Calculated mean nearest-neighbour distance and density of crystals that contain indium

The following table collects mean nearest-neighbour distance and density for 12 crystals that contain indium. These are calculated values, obtained with TPSS using VASP 6.6.1. The column with the mean atomic mass is not calculated. Its values follow from the formula of each crystal.

| crystal | mean nearest-neighbour distance (Å) | density (g/cm³) | mean atomic mass (u) |
|---|---|---|---|
| In7Sb (P-6m2) | 3.32 | 7.2 | 116 |
| In7Sn (P-6m2) | 3.30 | 7.2 | 115 |
| InAgSn2 (P-6m2) | 2.91 | 7.3 | 115 |
| In3Pt2 (P-3m1) | 2.75 | 12.0 | 147 |
| In2Ni3Au (P6/mmm) | 2.59 | 10.0 | 100 |
| Ga3InAs4 (P3m1) | 2.50 | 5.2 | 78 |
| In5BAs4P2 (P1) | 2.38 | 5.0 | 79 |
| Al3InSb3N (R3m) | 2.28 | 4.8 | 72 |
| GaInAsN (P3m1) | 2.25 | 6.0 | 68 |
| GaInN2 (P-4m2) | 2.03 | 6.5 | 53 |
| GaInN2 (R3m) | 2.01 | 6.4 | 53 |
| Al3Ga2InN6 (Pm) | 1.93 | 5.0 | 35 |

Among the crystals in the table, In7Sb has the largest mean nearest-neighbour distance (3.32 Å), and Al3Ga2InN6 has the smallest mean nearest-neighbour distance (1.93 Å). Crystals with a larger mean nearest-neighbour distance tend to have a higher mean atomic mass as well. The tendency is not without exceptions. Compare In7Sn with In3Pt2: the mean nearest-neighbour distance of In7Sn, 3.30 Å, is larger than the 2.75 Å of In3Pt2, and yet the mean atomic mass of In7Sn, 115 u, is lower than that of In3Pt2, 147 u.